Table of density of states near the Fermi level and surface energy: films with (001) faces

For 9 films with (001) faces, the density of states near the Fermi level and surface energy below were computed with PBEsol using VASP.

```
crystal        crystal structure    film  DOS within 0.2 eV of the Fermi level (states/eV per atom)  surface energy (J/m²)
W3Mo2(001)                  C2/m   5.0 Å                                                      0.976                    3.7
Mo2C(001)                   Pbcn   7.8 Å                                                      0.758                    3.6
Fe(001)                      bcc  12.9 Å                                                      1.182                    3.0
HfTa2Si6(001)               C222   6.6 Å                                                      0.938                    2.6
AlCo(001)                  P2_13  13.6 Å                                                      1.041                    2.4
TaSiGe(001)                   C2  20.0 Å                                                      0.482                    2.2
Cu3Au2(001)                 C2/m  16.7 Å                                                      0.304                    1.4
LaAl4Co(001)                Pmma  20.8 Å                                                      0.348                    1.3
CuS2(001)                   Pa-3   8.6 Å                                                      0.571                    0.3
```

Where the density of states near the Fermi level is higher, the surface energy tends to be higher too. The trend fails for AlCo(001) against Mo2C(001). With the higher density of states near the Fermi level (1.041 states/eV per atom against 0.758 states/eV per atom), AlCo(001) has the lower surface energy (2.4 J/m² against 3.6 J/m²). The surface energy ranges from 0.3 J/m² for CuS2(001) to 3.7 J/m² for W3Mo2(001).